### Sheets that contain chlorine: energy above the bulk and ionisation energy

Listed below are 7 sheets that contain chlorine with their energy above the bulk and ionisation energy, each worked out in the unnamed plane-wave code with r2SCAN+D3(BJ).

| crystal | form | energy above the bulk (J/m²) | ionisation energy (eV) |
|---|---|---|---|
| CaCl2O4 | single layer | 0.32 | 5.08 |
| Zr2TiSnN4Cl4 | 2 layers | 0.25 | 6.83 |
| GaTeCl | single layer | 0.24 | 6.84 |
| CuCl2 | single layer | 0.21 | 7.09 |
| NaNbCl6 | single layer | 0.22 | 8.00 |
| AlCl3 | 3 layers | 0.20 | 8.16 |
| CdCl2 | 5 layers | 0.20 | 8.30 |

If you sort the crystals by ionisation energy, the energy above the bulk generally falls as you go, if not at every single step. NaNbCl6 goes against this: its ionisation energy is higher than that of CuCl2 (8.00 eV against 7.09 eV), yet its energy above the bulk is higher (0.22 J/m² against 0.21 J/m²).